**The formation energy, shear modulus and transverse speed of sound of crystals of space group Pc**

My calculations with SevenNet-0 in SevenNet gave the formation energy, shear modulus and transverse speed of sound of the 8 crystals of space group Pc shown in the table.

\begin{tabular}{lrrr}
\hline
crystal & formation energy (eV/atom) & shear modulus (GPa) & transverse speed of sound (km/s) \\
\hline
HfTiSe4 & -1.0726 & 22 & 1.9 \\
Zn2SiGeN4 & -0.5297 & 92 & 4.1 \\
SnSiO4 & -2.0889 & 16 & 2.3 \\
Li2MgSnSe3S & -0.9795 & 12 & 1.9 \\
TaNbN2 & -0.9849 & 147 & 3.6 \\
HfGeO4 & -2.5913 & 81 & 3.2 \\
Mg2SiSnN4 & -0.7988 & 73 & 4.2 \\
Li2MgSnSe4 & -0.9536 & 10 & 1.7 \\
\hline
\end{tabular}

Of all the crystals in the table, Mg2SiSnN4 has the highest transverse speed of sound (4.2 km/s) and Li2MgSnSe4 the lowest (1.7 km/s). When I compared the shear modulus with the transverse speed of sound, a higher shear modulus was most of the time linked to a higher transverse speed of sound. For TaNbN2 and Mg2SiSnN4, the relation is reversed. The shear modulus of TaNbN2 is higher (147 GPa against 73 GPa), but its transverse speed of sound is lower (3.6 km/s against 4.2 km/s). I split the table into the 3 crystals that contain nitrogen and the rest. The first group has a mean transverse speed of sound of 4.0 km/s, the second one of 2.2 km/s.